## Calculated values: band gap, electron affinity and surface energy of films that contain bromine

The following table gives calculated band gap, electron affinity and surface energy for 9 films that contain bromine. The calculations used PBEsol as implemented in VASP 6.6.1.

```
crystal          crystal structure    film  band gap (eV)  electron affinity (eV)  surface energy (J/m²)
Na2BrCl(110)                P4/mmm  11.5 Å          4.592                   1.972                   0.14
RbBr(110)                CsCl type  11.5 Å          3.699                   1.560                   0.17
CsCdBr3(10-10)            P6_3/mmc   6.6 Å          3.209                   2.517                   0.08
TlBr(110)                rock salt   9.3 Å          2.672                   2.759                   0.15
Mg3Br4F2(100)               I4/mmm   3.9 Å          2.620                   4.142                   0.30
Cs2SeBr6(111)                Fm-3m  18.5 Å          1.855                   4.273                   0.07
AgBi2S3Br(010)              P2_1/m  10.0 Å          1.103                   4.173                   0.44
CsRbSiI5Br(010)               Imm2   7.9 Å          0.677                   4.959                   0.08
Cu2AsBr(11-20)                P3m1   5.3 Å          0.315                   4.499                   0.07
```

Of all entries, the largest electron affinity belongs to CsRbSiI5Br(010) (4.959 eV) and the smallest electron affinity to RbBr(110) (1.560 eV). On the whole, the electron affinity falls as the band gap rises, though the trend admits exceptions.

Take Na2BrCl(110) and RbBr(110). The band gap of Na2BrCl(110) is larger, 4.592 eV against 3.699 eV, but its electron affinity, 1.972 eV, is larger than that of RbBr(110), 1.560 eV. The band gap hardly distinguishes TlBr(110) from Mg3Br4F2(100), at 2.672 eV and 2.620 eV, whereas the electron affinity differs clearly: 2.759 eV against 4.142 eV.